### Computed outward shift of the neighbours, gap between filled and empty levels and defect formation energy of point defects in crystals that contain hafnium

For 9 point defects in crystals that contain hafnium, the outward shift of the neighbours, gap between filled and empty levels and defect formation energy given below were computed with the unnamed code at the r2SCAN level.

```
crystal     crystal structure                                      defect  mean outward shift of neighbours (Å)  gap between filled and empty levels (eV)  defect formation energy (eV)
Hf2AlPt2Sb              I-42d         Hf-on-Pt antisite, cell of 24 atoms                                  0.09                                      0.00                           7.1
HfSn3SeS7                 R3m   S vacancy (site 1 of 3), cell of 23 atoms                                  0.14                                      0.17                           1.7
HfSn3O8                  C222  Sn vacancy (site 1 of 2), cell of 35 atoms                                  0.25                                      0.26                          13.0
ZrHf2Te2S4                  –  Te-on-Hf antisite, sheet, cell of 36 atoms                                  0.09                                      1.03                           5.0
KLaHf2O6                I-42m   O vacancy (4-fold site), cell of 39 atoms                                  0.03                                      1.35                           6.9
ZrHfSO3                  Pmm2         Hf-on-Zr antisite, cell of 24 atoms                                 -0.02                                      2.46                           0.0
HfSiO4               I4_1/amd         Si-on-Hf antisite, cell of 36 atoms                                  0.00                                      4.09                           7.3
ZrHf3O8                 P-42m                Zr vacancy, cell of 47 atoms                                  0.26                                      4.18                          14.7
ZrHfO4                   Pmmn         Hf-on-Zr antisite, cell of 48 atoms                                 -0.01                                      4.82                          -0.1
```

The outward shift of the neighbours ranges from -0.02 Å for the Hf-on-Zr antisite in ZrHfSO3 to 0.26 Å for the Zr vacancy in ZrHf3O8. Crystals with a larger outward shift of the neighbours tend to have a higher defect formation energy. This tendency is not without exceptions. Although the S vacancy in HfSn3SeS7 has the larger outward shift of the neighbours (0.14 Å against 0.00 Å for the Si-on-Hf antisite in HfSiO4), its defect formation energy of 1.7 eV is lower than that of the Si-on-Hf antisite in HfSiO4, 7.3 eV. Defect energies are reported for neutral defects, with atoms exchanged against the pure elements.